**Films that contain aluminium: surface energy and mean nearest-neighbour distance**

We look at 16 films that contain aluminium. Their surface energy and mean nearest-neighbour distance were calculated with PET-OMat-S. The code was UPET 0.3.1.

\begin{tabular}{lrrrr}
\hline
crystal & crystal structure & film & surface energy (J/m²) & mean nearest-neighbour distance (Å) \\
\hline
TaAl12(001) & Im-3 & 3.8 Å & 1.1 & 2.723 \\
LaCeAl2Si2(010) & Imm2 & 4.3 Å & 0.9 & 2.671 \\
Al5Ni(001) & P2/m & 6.6 Å & 0.8 & 2.651 \\
AlWAs(110) & I4mm & 9.3 Å & 1.5 & 2.618 \\
AlGeAsSe(110) & P4/mmm & 11.0 Å & 0.2 & 2.591 \\
MgAlPt2(001) & P2\_1 & 14.9 Å & 1.2 & 2.586 \\
AlIn2SbP2(010) & Imm2 & 6.3 Å & 0.6 & 2.555 \\
Al5Cu4Ag(010) & Cm & 4.1 Å & 1.1 & 2.517 \\
Al3NiRu(110) & I4mm & 4.4 Å & 1.7 & 2.491 \\
AlNi(110) & CsCl type & 14.3 Å & 1.6 & 2.472 \\
Al3In2As3P2(11-20) & R3m & 6.1 Å & 0.6 & 2.437 \\
VAlFe2(110) & Heusler & 8.0 Å & 2.7 & 2.415 \\
Al2S3(0001) & R-3c & 10.9 Å & 0.1 & 2.363 \\
ScAlN2(010) & Pmmn & 4.4 Å & 1.0 & 2.075 \\
YAl2GaN4(010) & C2/m & 6.1 Å & 1.6 & 1.913 \\
Al2O3(001) & C2/m & 5.5 Å & 0.9 & 1.762 \\
\hline
\end{tabular}

The largest mean nearest-neighbour distance in the table belongs to TaAl12(001). The smallest belongs to Al2O3(001). Is mean nearest-neighbour distance related to surface energy in this table? Not in any clear way.